We calculated the volume per atom, formation energy and maximum atomic spin moment for 9 crystals that contain calcium, using PBE+U in VASP 6.6.1, and collected the results in the table that follows. We didn't calculate the mean atomic mass. You can read it off the chemical formula.

```json
[
  {"crystal": "Ca2Cr2SiO7", "structure": "P-42_1m", "volume per atom (Å³)": 13.53, "formation energy (eV/atom)": -2.75, "max. spin moment of an atom (μB)": 2.8, "mean atomic mass (u)": 27.02},
  {"crystal": "Ca5Cr2BiO10", "structure": "I4/mmm", "volume per atom (Å³)": 13.19, "formation energy (eV/atom)": -2.71, "max. spin moment of an atom (μB)": 2.5, "mean atomic mass (u)": 37.41},
  {"crystal": "CaNb5VO16", "structure": "Amm2", "volume per atom (Å³)": 12.97, "formation energy (eV/atom)": -2.94, "max. spin moment of an atom (μB)": 0.0, "mean atomic mass (u)": 35.28},
  {"crystal": "Ca3Fe2O6", "structure": "I4/mmm", "volume per atom (Å³)": 12.83, "formation energy (eV/atom)": -2.58, "max. spin moment of an atom (μB)": 4.1, "mean atomic mass (u)": 29.81},
  {"crystal": "Ca3MnCr2O8", "structure": "P2_1", "volume per atom (Å³)": 12.08, "formation energy (eV/atom)": -2.64, "max. spin moment of an atom (μB)": 3.2, "mean atomic mass (u)": 29.08},
  {"crystal": "Ca7VCo2O12", "structure": "R32", "volume per atom (Å³)": 11.92, "formation energy (eV/atom)": -2.77, "max. spin moment of an atom (μB)": 1.1, "mean atomic mass (u)": 29.15},
  {"crystal": "Ca2CoOsO6", "structure": "P2_1/c", "volume per atom (Å³)": 11.78, "formation energy (eV/atom)": -2.29, "max. spin moment of an atom (μB)": 2.6, "mean atomic mass (u)": 42.53},
  {"crystal": "CaV3Rh4O12", "structure": "Im-3", "volume per atom (Å³)": 10.96, "formation energy (eV/atom)": -1.81, "max. spin moment of an atom (μB)": 1.9, "mean atomic mass (u)": 39.83},
  {"crystal": "CaMn4Cr3O12", "structure": "Im-3", "volume per atom (Å³)": 10.54, "formation energy (eV/atom)": -2.11, "max. spin moment of an atom (μB)": 3.8, "mean atomic mass (u)": 30.39}
]
```

Looking across the table, a higher formation energy tends to come with a smaller volume per atom. Compare Ca2Cr2SiO7 with CaNb5VO16. The formation energy is higher for Ca2Cr2SiO7 (−2.75 eV/atom against −2.94 eV/atom), but the volume per atom of Ca2Cr2SiO7 is larger (13.53 Å³ against 12.97 Å³). If you run down the column, Ca2Cr2SiO7 has the largest volume per atom at 13.53 Å³, and CaMn4Cr3O12 has the smallest at 10.54 Å³.